Films with (001) faces: calculated maximum atomic spin moment, work function and density of states near the Fermi level

Here are the maximum atomic spin moment, work function and density of states near the Fermi level I got for 10 films with (001) faces. All values were calculated in Quantum ESPRESSO with PBE. I used structures that had been relaxed beforehand with PBEsol.

\begin{tabular}{lrrrrr}
\hline
crystal & crystal structure & film & max. spin moment of an atom (μB) & work function (eV) & DOS within 0.2 eV of the Fermi level (states/eV per atom) \\
\hline
Co2Rh(001) & – & 12 Å, Co at the surface & 1.8 & 4.42 & 1.4 \\
Sr2VO4(001) & I4/mmm & 6.3 Å & 0.6 & 1.75 & 0.4 \\
CoAg(001) & – & 8 Å, Co at the surface & 2.0 & 4.43 & 1.6 \\
Mn2AlInGe2(001) & – & 12 Å, In at the surface & 1.8 & 4.53 & 0.5 \\
ScMn2Se3(001) & – & 8 Å, Mn at the surface & 4.1 & 4.02 & 0.4 \\
MgNiO2(001) & – & 8 Å, Ni at the surface & 1.4 & 4.47 & 0.3 \\
Ni(001) & fcc & 3.5 Å & 0.8 & 5.03 & 1.7 \\
CrFe2(001) & Fmmm & 17.8 Å & 2.2 & 4.72 & 1.0 \\
MnAlGe(001) & – & 12 Å, Al at the surface & 2.0 & 4.59 & 0.5 \\
CdCu2O3(001) & – & 7 Å, Cu at the surface & 0.3 & 5.72 & 0.8 \\
\hline
\end{tabular}

The smallest maximum atomic spin moment belonged to CdCu2O3(001) (0.3 μB) and the largest maximum atomic spin moment to ScMn2Se3(001) (4.1 μB). There was no clear trend between the maximum atomic spin moment and the work function in this set. I split the table into the 3 crystals that contain oxygen and the remainder. The mean maximum atomic spin moment was 0.8 μB for the first group and 2.1 μB for the second.